Density and effective electron mass of crystals of space group P1 that contain selenium

Each row is one of 8 crystals of space group P1 that contain selenium. The columns give the density and effective electron mass. These are calculated values (PBEsol, VASP).

| crystal | density (g/cm³) | electron mass (mₑ) |
|---|---|---|
| Mg4Ga2Ag2Se3S5 | 3.83 | 0.18 |
| AlGa3TeSeS2 | 4.11 | 0.35 |
| SiSn3Se4S4 | 4.12 | 0.28 |
| Al2Cu2TeSeS2 | 4.49 | 0.17 |
| Al2GaInSe6 | 4.63 | 0.16 |
| Zn4Cd8Te4Se3S5 | 5.40 | 0.09 |
| ZnHgSnSe3S | 5.95 | 0.11 |
| Zn6Te2Se3S | 5.95 | 0.07 |

Of the crystals listed, 3 contain zinc. Their density averages 5.77 g/cm³, against 4.24 g/cm³ for the others. As a rule, a higher density comes with a smaller effective electron mass. There may be exceptions. Not all crystals follow it. AlGa3TeSeS2 has a higher density than Mg4Ga2Ag2Se3S5, 4.11 g/cm³ versus 3.83 g/cm³. Its effective electron mass, however, is larger: 0.35 mₑ versus 0.18 mₑ. These calculations do not show whether all of these crystals can be made. Some exist only on paper.